We computed density, volume per atom and formation energy with r2SCAN in VASP 6.6.1 for 12 crystals that contain zirconium, and the table gives the results. The mean atomic mass simply comes from the formula and is not an output of the calculations.

| crystal | structure | density (g/cm³) | mean atomic mass (u) | volume per atom (Å³) | formation energy (eV/atom) |
|---|---|---|---|---|---|
| ZrHf3PC3 | Pmmm | 10.3 | 87 | 13.94 | -1.096 |
| ZrSi2Ge4SnO16 | Cm | 5.8 | 34 | 9.71 | -2.269 |
| ZrHf2TiO2 | C2/m | 9.9 | 88 | 14.74 | -1.907 |
| Zr2TiO6 | I4/mmm | 5.8 | 36 | 10.44 | -3.493 |
| NaZr2BiO6 | P4mm | 5.9 | 51 | 14.39 | -2.812 |
| ZrTiO4 | Pmmm | 4.8 | 34 | 11.72 | -3.486 |
| ZrHfTi2Nb2N6 | C2 | 8.2 | 53 | 10.74 | -1.708 |
| Zr5C2N3 | C2/m | 6.9 | 52 | 12.48 | -1.678 |
| ZrAl2Ru | F-43m | 6.4 | 62 | 15.87 | -0.580 |
| ZrSi2GeO8 | P-1 | 5.2 | 29 | 9.32 | -2.736 |
| ZrHf3S8 | Pmmm | 6.1 | 74 | 19.96 | -1.459 |
| ZrHfMoN3 | P3m1 | 10.0 | 68 | 11.23 | -1.404 |

The mean atomic mass and the volume per atom tend to go up together: where the mean atomic mass is higher, the volume per atom is mostly larger as well. The tendency does not hold for ZrHfMoN3 and NaZr2BiO6. The mean atomic mass is 68 u for ZrHfMoN3 and 51 u for NaZr2BiO6, while the volume per atom is 11.23 Å³ and 14.39 Å³ respectively, so the volume per atom of ZrHfMoN3 is smaller. Looking at the volume per atom, ZrHf3S8 sits at the top with 19.96 Å³, while ZrSi2GeO8 is at the bottom with 9.32 Å³.